Table of bulk modulus and volume per atom for crystals of four elements

Using UPET at the PET-OMat-S level, we calculated the bulk modulus and volume per atom of 12 crystals of four elements. The results are tabulated below.

```
crystal      structure  bulk modulus (GPa)  volume per atom (Å³)
Al4CoPtRu2      P4/mmm               185.2                  13.4
ZrMoSiC            R3m               163.9                  14.6
TiTaAlCo          Pmmm               149.7                  14.9
NiPdSiGe        Pmc2_1               138.3                  14.4
FeCo8Se4S4      I4/mmm               121.1                  15.1
Zn2Ge2AsP3          C2                69.2                  21.2
Sc3AlGa4As8         Pm                55.6                  25.8
Sr2AgAuAs2       P-6m2                52.3                  25.5
Pb4TeSe2S          R3m                42.8                  30.5
Cd4Te2SeS         P3m1                40.1                  32.0
Mg2Zn5CdTe8        R3m                39.0                  31.6
Ge6SnPbTe8          Cm                30.8                  30.0
```

The bulk modulus ranges from 30.8 GPa for Ge6SnPbTe8 to 185.2 GPa for Al4CoPtRu2. The bulk modulus and the volume per atom broadly move in opposite directions: crystals with a higher bulk modulus mostly show a smaller volume per atom. For Cd4Te2SeS and Ge6SnPbTe8 the pattern is reversed: Cd4Te2SeS has the higher bulk modulus (40.1 GPa vs 30.8 GPa) but the larger volume per atom (32.0 Å³ vs 30.0 Å³). The mean bulk modulus is 152.0 GPa among the 3 crystals that contain cobalt and 70.2 GPa among the rest.